### Computed maximum atomic spin moments of crystals of space group P-6m2

For 11 crystals of space group P-6m2, maximum atomic spin moments were calculated with WC in FLEUR MaX-R8.1. The table sums up what came out. Before these calculations, the structures were relaxed with a different method, PBEsol. The mean atomic mass in the table is not a calculated result. It follows directly from the formula.

| crystal | mean atomic mass (u) | max. spin moment of an atom (μB) |
|---|---|---|
| LaFeNi4 | 71.59 | 2.5 |
| YGaFe3Bi | 89.19 | 1.9 |
| Cr2Co2SiGe | 53.76 | 1.4 |
| Co3Cu | 60.09 | 1.6 |
| CoIr | 125.58 | 1.7 |
| Mn4HgPb | 104.59 | 3.4 |
| Ti4Ta2CrAlC4 | 56.70 | 2.6 |
| ZrMn6Al3As3 | 55.89 | 2.0 |
| Co6NiPt | 75.92 | 1.7 |
| YGaRu3Bi | 111.80 | 0.0 |
| CoRh | 80.92 | 1.8 |

The maximum atomic spin moment is largest for Mn4HgPb, at 3.4 μB, and smallest for YGaRu3Bi, at 0.0 μB. Knowing the maximum atomic spin moment of a crystal here tells you little about its mean atomic mass. Calculations like these do not tell us whether every one of these crystals can actually be made, and some exist only on paper.